The table lists Poisson's ratio and elastic constant C12 for 11 crystals that contain nitrogen, calculated with PET-MAD-S 1.6 in UPET 0.3.1. Unlike the other columns, the mean atomic mass needs no calculation: the formula fixes it.

```
crystal	structure	mean atomic mass (u)	Poisson's ratio	C12 (GPa)
Ru3WN4	P-3m1	67.9	0.3611	233.6
Zr2HfTa2N5	R-3m	79.3	0.3004	151.5
InAlN2	R3m	42.5	0.2899	106.2
TiAlN2	P-4m2	25.7	0.2861	89.8
TiAlN2	R3m	25.7	0.2755	118.0
ZnSiN2	R3m	30.4	0.2747	112.5
Hf2Nb2CN3	R-3m	74.6	0.2666	140.0
HfVCN	R3m	63.9	0.2369	159.8
Hf2TiC2N	P3m1	73.8	0.2030	121.7
Y2Sc2InN5	I4/mmm	45.3	0.2027	72.9
NbN	WC type	53.5	0.1976	137.1
```

The elastic constant C12 and the mean atomic mass tend to rise together, with some exceptions. Not every pair follows this. For TiAlN2 (R3m) the elastic constant C12 is 118.0 GPa, for Y2Sc2InN5 it is 72.9 GPa, yet the mean atomic mass of TiAlN2 (R3m), at 25.7 u, is lower than the 45.3 u of Y2Sc2InN5. Of all entries, Ru3WN4 has the highest elastic constant C12 at 233.6 GPa, while Y2Sc2InN5 has the lowest at 72.9 GPa.